# Electronic permittivity, birefringence and mean nearest-neighbour distance of crystals of three elements

The entries in the table are the electronic permittivity, birefringence and mean nearest-neighbour distance of 9 crystals of three elements, computed with r2SCAN+D3(BJ) in the unnamed plane-wave code.

```
crystal                    electronic relative permittivity  birefringence, extraordinary less ordinary index  mean nearest-neighbour distance (Å)
KLiSe (P4/nmm)                                        3.727                                            −0.042                                2.846
YAl3O6 (R3)                                           3.481                                            −0.040                                1.898
GaAlN2 (P3m1)                                         4.733                                             0.034                                1.900
ThGeO4 (I4_1/a)                                       4.111                                             0.002                                1.870
SrTiO3 (cubic perovskite)                             5.625                                             0.000                                2.109
LaGaO3 (R-3c)                                         4.641                                            −0.051                                2.060
CaTiO3 (R3c)                                          5.288                                            −0.078                                1.969
LaLuO3 (P-6m2)                                        3.446                                             0.242                                2.293
TaAgO3 (cubic perovskite)                             5.772                                             0.000                                2.138
```

The birefringence does not follow the electronic permittivity in any recognisable way here. With 3.481 and 3.446, YAl3O6 and LaLuO3 are close in electronic permittivity, yet their birefringence is -0.040 and 0.242 respectively.